Data set of crystals of space group R3c with density and volume per atom

Listed below are the density and volume per atom of 20 crystals of space group R3c, as calculated with PET-OMat-S in UPET. No calculation is needed for the mean atomic mass, which follows from the formula alone.

\begin{tabular}{lrrr}
\hline
crystal & density (g/cm³) & volume per atom (Å³) & mean atomic mass (u) \\
\hline
LaWN3 & 9.22 & 13.14 & 72.95 \\
TiIrO3 & 8.71 & 10.98 & 57.62 \\
GaBiO3 & 8.60 & 12.62 & 65.34 \\
MnPtO3 & 8.60 & 11.51 & 59.60 \\
LaBiO3 & 7.51 & 17.51 & 79.18 \\
Zr3CN & 6.64 & 14.98 & 59.94 \\
ZnSnO3 & 6.56 & 11.75 & 46.42 \\
CrInO3 & 6.18 & 11.55 & 42.96 \\
CdTiO3 & 5.86 & 11.80 & 41.65 \\
MnGeO3 & 5.62 & 10.38 & 35.11 \\
GaFeO3 & 5.57 & 10.35 & 34.71 \\
Ag3AsS3 & 5.16 & 22.74 & 70.67 \\
AlBiS3 & 5.05 & 21.83 & 66.43 \\
VFeO3 & 4.88 & 10.54 & 30.96 \\
LiTaS3 & 4.84 & 19.50 & 56.81 \\
GaInS3 & 4.48 & 20.82 & 56.14 \\
LiNbO3 & 4.44 & 11.06 & 29.57 \\
TiAlO3 & 4.18 & 9.75 & 24.57 \\
KAgBr3 & 4.13 & 31.08 & 77.34 \\
LiSbS3 & 3.60 & 20.74 & 44.98 \\
\hline
\end{tabular}

Across the table, a higher mean atomic mass is mostly found in crystals whose volume per atom is larger. One exception is CdTiO3: its volume per atom is larger than that of TiIrO3 (11.80 Å³ against 10.98 Å³), yet its mean atomic mass is lower, at 41.65 u against 57.62 u. The 12 crystals that contain oxygen have a mean volume per atom of 11.65 Å³. For the others, the mean is 20.60 Å³.